**Computed defect formation energy and maximum shift of a host atom in argon interstitials**

This table holds the defect formation energy and maximum shift of a host atom of 13 argon interstitials. All values were computed in VASP at the PBEsol level.

```
crystal    crystal structure                             defect  defect formation energy (eV)  max. shift of a host atom (Å)
WO3                ReO3 type  Ar interstitial, cell of 33 atoms                          1.77                            0.0
SrGa2Se4                Cccm  Ar interstitial, cell of 29 atoms                          0.66                            0.1
SiGe                wurtzite  Ar interstitial, cell of 37 atoms                          3.92                            0.2
GaSb             zinc blende  Ar interstitial, cell of 33 atoms                          2.89                            0.2
Cd3TeSeS                P3m1  Ar interstitial, cell of 25 atoms                          2.21                            0.2
KMgBi                 P4/nmm  Ar interstitial, cell of 25 atoms                          1.09                            0.2
Si5GeN8                   Pm  Ar interstitial, cell of 29 atoms                          2.82                            0.3
Mg2Sc               P6_3/mmc  Ar interstitial, cell of 25 atoms                          4.45                            0.4
LaNbO4                I4_1/a  Ar interstitial, cell of 25 atoms                          4.66                            0.5
YSc2InN4                Pmmm  Ar interstitial, cell of 33 atoms                          9.22                            0.6
La3AgSiS7               P6_3  Ar interstitial, cell of 25 atoms                          2.97                            1.1
AlIn3N4                   Pm  Ar interstitial, cell of 33 atoms                          5.62                            1.6
Sc3AlN4                P-43m  Ar interstitial, cell of 33 atoms                          5.38                            1.9
```

- In most cases a crystal whose defect formation energy is higher than another's also has a maximum shift of a host atom that is larger.
- Compare the Ar interstitial in SiGe and the Ar interstitial in Si5GeN8: the defect formation energy is 3.92 eV for the Ar interstitial in SiGe and 2.82 eV for the Ar interstitial in Si5GeN8, while the maximum shift of a host atom is 0.2 Å and 0.3 Å. So here the higher defect formation energy goes with the smaller maximum shift of a host atom.
- A further case is the Ar interstitial in Mg2Sc compared with the Ar interstitial in La3AgSiS7. Although the Ar interstitial in Mg2Sc has the higher defect formation energy of the two, at 4.45 eV against 2.97 eV, it shows the smaller maximum shift of a host atom, 0.4 Å against 1.1 Å.

Each defect is neutral, and its energy assumes that atoms are exchanged with the pure elements.